## Minimum direct gap, density and volume per atom in a set of crystals of two elements

The minimum direct gap, density and volume per atom tabulated here were calculated for 14 crystals of two elements. The calculations used MS0 and were run in VASP. Unlike the other columns, the mean atomic mass is taken from the formula rather than from the calculations.

```
crystal             minimum direct gap (eV)  mean atomic mass (u)  density (g/cm³)  volume per atom (Å³)
CdTe (zinc blende)                    0.952                 120.0             5.72                34.830
CdTe (P3_121)                         0.382                 120.0             6.41                31.078
SnS2 (I-42d)                          2.477                  60.9             3.42                29.565
Y2Se3 (P-3m1)                         2.183                  82.9             5.08                27.105
SiGe (zinc blende)                    2.710                  50.4             3.94                21.222
AlSe (I4/mmm)                         1.921                  53.0             4.38                20.079
SiO2 (P2_1)                           6.245                  20.0             2.17                15.354
WO3 (ReO3 type)                       1.881                  58.0             6.97                13.814
Y2O3 (P-3m1)                          5.132                  45.2             5.52                13.582
MoSi2 (P6_222)                        0.729                  50.7             6.33                13.304
CrSi2 (P6_222)                        1.105                  36.1             5.15                11.630
TiO2 (I4_1/amd)                       2.993                  26.6             3.83                11.547
SiO2 (rutile)                         6.450                  20.0             4.25                 7.824
BeO (P4_2/mnm)                        8.265                  12.5             2.93                 7.090
```

The volume per atom ranges from 7.090 Å³ for BeO up to 34.830 Å³ for CdTe (zinc blende). Taken as a whole, the table suggests that a larger volume per atom usually accompanies a higher mean atomic mass.

One departure from the trend involves WO3 and SiGe. The mean atomic mass is 58.0 u for WO3 and 50.4 u for SiGe, whereas the volume per atom is 13.814 Å³ and 21.222 Å³ respectively, so the volume per atom of WO3 is smaller despite its higher mean atomic mass. If the table is divided according to whether the crystals contain oxygen, the 6 that do have a mean volume per atom of 11.535 Å³ and the rest 23.602 Å³.